# Isotopically pure lattice thermal conductivity at 300 K and elastic constant C12 of crystals of space group I-4m2 that contain phosphorus

The table lists isotopically pure lattice thermal conductivity at 300 K and elastic constant C12 for 14 crystals of space group I-4m2 that contain phosphorus. All values were calculated with PET-OMAD-S in UPET.

| crystal | lattice thermal conductivity at 300 K, single isotopes (W/(m K)) | C12 (GPa) |
|---|---|---|
| AlIn2SbP2 | 10 | 38 |
| In2BP3 | 14 | 43 |
| AlGa2SbP2 | 18 | 31 |
| Al2InSbP2 | 23 | 30 |
| Al2InAsP2 | 24 | 32 |
| AlGa2AsP2 | 25 | 30 |
| Al2GaAs2P | 27 | 29 |
| AlIn2P3 | 29 | 33 |
| Al3As2P | 41 | 31 |
| Ga2InP3 | 44 | 31 |
| AlGa4P5 | 44 | 31 |
| AlGa2P3 | 44 | 32 |
| AlB2AsP2 | 110 | 44 |
| B3PN2 | 224 | 74 |

For elastic constant C12, B3PN2 leads with 74 GPa. Al2GaAs2P comes last with 29 GPa. The elastic constant C12 and the isotopically pure lattice thermal conductivity at 300 K show no clear relation in this table. Of the crystals listed, 3 contain boron. On average, their elastic constant C12 is 54 GPa. For the others it is 32 GPa.